# The mean nearest-neighbour distance, work function, net spin moment per atom and density of states near the Fermi level of films with (111) faces

The table below gives the mean nearest-neighbour distance, work function, net spin moment per atom and density of states near the Fermi level of 10 films with (111) faces, calculated with PBEsol in Quantum ESPRESSO 7.5.

| crystal | crystal structure | film | mean nearest-neighbour distance (Å) | work function (eV) | net moment per atom (μB) | DOS within 0.2 eV of the Fermi level (states/eV per atom) |
|---|---|---|---|---|---|---|
| Fe3Ge(111) | Cu3Au type | 8.3 Å | 2.487 | 4.79 | 1.674 | 0.7 |
| Co(111) | – | 8 Å, Co at the surface | 2.394 | 5.14 | 1.675 | 0.8 |
| FeNi3(111) | – | 8 Å, Ni at the surface | 2.417 | 5.18 | 1.213 | 0.8 |
| Cr6Co(111) | – | 11 Å, Co at the surface | 2.347 | 4.58 | 0.194 | 0.9 |
| CoPd(111) | – | 8 Å, Pd at the surface | 2.419 | 5.17 | 0.963 | 0.9 |
| Fe2Co3Ni3(111) | – | 8 Å, Co at the surface | 2.425 | 5.18 | 1.585 | 1.0 |
| Fe(111) | bcc | 9.7 Å | 2.358 | 4.09 | 2.330 | 1.1 |
| FeRu(111) | – | 8 Å, Ru at the surface | 2.407 | 5.18 | 0.611 | 1.2 |
| FeCo(111) | – | 8 Å, Fe at the surface | 2.439 | 5.28 | 2.062 | 1.2 |
| Mn3Ge(111) | Cu3Au type | 8.3 Å | 2.481 | 4.68 | 1.387 | 1.3 |

The largest net spin moment per atom in the table belongs to Fe(111), at 2.330 μB, and the smallest to Cr6Co(111), at 0.194 μB. In this table there is no clear relation between net spin moment per atom and mean nearest-neighbour distance.